The table lists the maximum gap near the Fermi level and distance to the site's neighbours of 20 point defects in crystals that contain sulfur, calculated with rVV10 in the unnamed code.

```
crystal	crystal structure	defect	max. gap near the Fermi level (eV)	mean distance to neighbours (Å)
Bi2Sb2Te5S	Cm	Cd-doped, cell of 30 atoms	0.413	3.121
SnPbSeS	Pmc2_1	25% Sb	0.285	3.070
Ge2SeS	Pmn2_1	I-doped, cell of 32 atoms	0.842	3.017
Ge8Te3Se3S2	Pm	6.25% Bi	0.413	2.993
SnS	Pnma	Cl-doped, +2.4% biaxial strain in the (100) plane, cell of 32 atoms	1.006	2.972
WMoS4	P-6m2	I-doped, cell of 24 atoms	0.566	2.853
MoS2	R3m	Sb-doped, cell of 48 atoms	0.779	2.768
SnS2	CdI2 type	Y-doped, cell of 27 atoms	0.823	2.746
Pt2Sn3S10	C2/m	As-doped, cell of 45 atoms	0.613	2.715
GaS	P6_3/mmc	6.25% Pb	0.356	2.704
HfS2	CdI2 type	Se-doped, cell of 27 atoms	0.963	2.702
As2S3	C2/m	8.33% Sn	0.771	2.689
GeS	Pnma	Sb-doped, cell of 32 atoms	0.818	2.643
W3MoS8	P-6m2	As-doped, cell of 36 atoms	0.371	2.575
WMoSe2S2	Pm	Cl-doped, cell of 24 atoms	0.603	2.570
Sb2S3	Pnma	V-doped, cell of 40 atoms	0.309	2.497
ZrSnS4	P-3m1	Ti-doped, cell of 24 atoms	0.521	2.492
SiS2	CdI2 type	3.12% Se	1.216	2.464
WMo3S8	Imm2	Cr-doped, cell of 24 atoms	0.538	2.357
CdSn5S6	Pm	Al-doped, cell of 24 atoms	0.633	2.313
```

Sorting by distance to the site's neighbours leaves the maximum gap near the Fermi level without a recognizable pattern. The largest maximum gap near the Fermi level belongs to SiS2 with 3.12% Se and the smallest maximum gap near the Fermi level to SnPbSeS with 25% Sb. A similar distance to the site's neighbours does not imply a similar maximum gap near the Fermi level: Ge8Te3Se3S2 with 6.25% Bi has 2.993 Å and 0.413 eV, Cl-doped SnS has 2.972 Å and 1.006 eV.